**Computed values for films with (100) faces: work function and density of states near the Fermi level**

Below, 11 films with (100) faces are compared by their work function and density of states near the Fermi level, each calculated with PBEsol as implemented in GPAW 26.7.0.

```
crystal          crystal structure                     film  work function (eV)  DOS within 0.2 eV of the Fermi level (states/eV per atom)
PtBi2(100)                  I4/mmm                   10.2 Å               4.409                                                      0.271
HfTiNi2Si4(100)                  –   8 Å, Hf at the surface               4.112                                                      0.376
Al4Ag3(100)                   C2/m                   11.4 Å               4.168                                                      0.381
VO2(100)                    rutile                    4.6 Å               5.439                                                      0.386
SrAl4(100)                       –  11 Å, Al at the surface               3.727                                                      0.388
Sr2Ca3Si5(100)                   –  11 Å, Sr at the surface               3.224                                                      0.524
TiPdSi2(100)                Pmn2_1                    5.9 Å               4.610                                                      0.648
YNi2P2(100)                 I4/mmm                    3.8 Å               4.035                                                      0.667
W6Mo(100)                     C2/m                    9.0 Å               4.311                                                      0.738
Rh2IrSn(100)                I4/mmm                    7.9 Å               4.943                                                      0.894
ZrTa2(100)                  I4/mmm                    8.4 Å               3.537                                                      1.361
```

No obvious connection between the density of states near the Fermi level and the work function emerges from these values. The largest work function in the table belongs to VO2(100) (5.439 eV), and the smallest to Sr2Ca3Si5(100) (3.224 eV).